We consider 14 crystals that contain lead. Their maximum zone-centre phonon frequency without LO shift, minimum optical phonon frequency and volume per atom were calculated with SevenNet at the SevenNet-0 level and are listed below.

| crystal | max. phonon at Γ, no LO shift (cm⁻¹) | min. optical phonon at Γ (cm⁻¹) | volume per atom (Å³) |
|---|---|---|---|
| NbAlPb2O6 (P4/mmm) | 657.85 | -117.1 | 12.7 |
| Hf3SnPb2O9 (P-3m1) | 817.69 | -161.4 | 14.4 |
| Ba4PbO5 (I4/mmm) | 367.21 | -205.6 | 21.3 |
| CdPb2F6 (I4/mmm) | 387.29 | -83.2 | 16.1 |
| Ba6SnPbO2 (Fm-3m) | 273.71 | 14.6 | 34.0 |
| TaSnPb2O6 (P4/mmm) | 617.26 | -96.7 | 14.0 |
| CuPbSO (Pmmm) | 371.26 | -160.1 | 17.7 |
| Li2Ta2PbO7 (I4/mmm) | 764.92 | -51.2 | 12.3 |
| ZrTiPb2O6 (Fm-3m) | 787.10 | -147.5 | 13.7 |
| ZrNbPb2O6 (P4mm) | 570.77 | -25.5 | 14.6 |
| CeWPb2S6 (P4/mmm) | 401.50 | -102.8 | 26.2 |
| SrZrRuPbO6 (Pmmm) | 720.09 | -198.6 | 13.8 |
| SnPb2Te2Se (Imm2) | 115.54 | 35.8 | 33.3 |
| Si3Sn6Pb (Cm) | 395.97 | 37.9 | 31.8 |

The highest maximum zone-centre phonon frequency without LO shift is found for Hf3SnPb2O9 and the lowest for SnPb2Te2Se. As the volume per atom increases, the maximum zone-centre phonon frequency without LO shift mostly decreases. Hf3SnPb2O9 and NbAlPb2O6 form an exception: with volume per atom values of 14.4 Å³ and 12.7 Å³, the maximum zone-centre phonon frequency without LO shift of Hf3SnPb2O9 (817.69 cm⁻¹) is higher than that of NbAlPb2O6 (657.85 cm⁻¹). A mean maximum zone-centre phonon frequency without LO shift of 594.79 cm⁻¹ is found for the 10 crystals that contain oxygen, compared with 325.07 cm⁻¹ for the rest. In the table of phonon frequencies, a negative value denotes an imaginary frequency. Its presence means that the structure is not stable in this form.